Mean nearest-neighbour distance and surface energy across films with (111) faces

The numbers below are calculated, not measured: mean nearest-neighbour distance and surface energy for 17 films with (111) faces, obtained with EAM in LAMMPS.

```json
[
  {"crystal": "Al(111)", "crystal structure": "fcc", "film": "11.7 Å", "mean nearest-neighbour distance (Å)": 2.86, "surface energy (J/m²)": 0.871},
  {"crystal": "Pt(111)", "crystal structure": "fcc", "film": "6.9 Å", "mean nearest-neighbour distance (Å)": 2.70, "surface energy (J/m²)": 1.452},
  {"crystal": "TaCo3(111)", "crystal structure": "Cu3Au type", "film": "8.4 Å", "mean nearest-neighbour distance (Å)": 2.54, "surface energy (J/m²)": 2.055},
  {"crystal": "Co(111)", "crystal structure": "fcc", "film": "10.1 Å", "mean nearest-neighbour distance (Å)": 2.50, "surface energy (J/m²)": 1.954},
  {"crystal": "Au(111)", "crystal structure": "fcc", "film": "18.8 Å", "mean nearest-neighbour distance (Å)": 2.84, "surface energy (J/m²)": 0.786},
  {"crystal": "FeCo3(111)", "crystal structure": "Cu3Au type", "film": "8.0 Å", "mean nearest-neighbour distance (Å)": 2.49, "surface energy (J/m²)": 1.813},
  {"crystal": "Ru(111)", "crystal structure": "fcc", "film": "15.4 Å", "mean nearest-neighbour distance (Å)": 2.71, "surface energy (J/m²)": 2.675},
  {"crystal": "Fe(111)", "crystal structure": "bcc", "film": "8.2 Å", "mean nearest-neighbour distance (Å)": 2.45, "surface energy (J/m²)": 1.998},
  {"crystal": "Al3Ag(111)", "crystal structure": "Cu3Au type", "film": "4.7 Å", "mean nearest-neighbour distance (Å)": 2.79, "surface energy (J/m²)": 0.969},
  {"crystal": "Ni(111)", "crystal structure": "fcc", "film": "22.3 Å", "mean nearest-neighbour distance (Å)": 2.49, "surface energy (J/m²)": 1.436},
  {"crystal": "Ag(111)", "crystal structure": "fcc", "film": "4.7 Å", "mean nearest-neighbour distance (Å)": 2.84, "surface energy (J/m²)": 0.614},
  {"crystal": "Cu(111)", "crystal structure": "fcc", "film": "16.4 Å", "mean nearest-neighbour distance (Å)": 2.54, "surface energy (J/m²)": 1.240},
  {"crystal": "NiAg3(111)", "crystal structure": "Cu3Au type", "film": "6.8 Å", "mean nearest-neighbour distance (Å)": 2.74, "surface energy (J/m²)": 1.014},
  {"crystal": "Fe3Pt(111)", "crystal structure": "Cu3Au type", "film": "8.5 Å", "mean nearest-neighbour distance (Å)": 2.49, "surface energy (J/m²)": 2.090},
  {"crystal": "Nb(111)", "crystal structure": "bcc", "film": "5.7 Å", "mean nearest-neighbour distance (Å)": 2.54, "surface energy (J/m²)": 2.456},
  {"crystal": "Fe3Pd(111)", "crystal structure": "Cu3Au type", "film": "4.3 Å", "mean nearest-neighbour distance (Å)": 2.56, "surface energy (J/m²)": 1.435},
  {"crystal": "Cu3Au(111)", "crystal structure": "Cu3Au type", "film": "8.7 Å", "mean nearest-neighbour distance (Å)": 2.57, "surface energy (J/m²)": 1.313}
]
```

If you sort by mean nearest-neighbour distance, Al(111) comes out on top with 2.86 Å and Fe(111) at the bottom with 2.45 Å. There is a general tendency for the surface energy to be lower when the mean nearest-neighbour distance is larger, but it is a tendency, not a strict rule. Ru(111) and Ni(111) go against the trend. The mean nearest-neighbour distance is larger for Ru(111) (2.71 Å versus 2.49 Å), but the surface energy of Ru(111) (2.675 J/m²) is higher than that of Ni(111) (1.436 J/m²). We see the same kind of exception with Pt(111) and Cu(111). Although the mean nearest-neighbour distance of Pt(111) is larger (2.70 Å against 2.54 Å), its surface energy is higher: 1.452 J/m² for Pt(111) versus 1.240 J/m² for Cu(111). With a mean nearest-neighbour distance of 2.70 Å for Pt(111) and 2.71 Å for Ru(111), the two are close in that respect, yet the surface energy is quite different (1.452 J/m² versus 2.675 J/m²).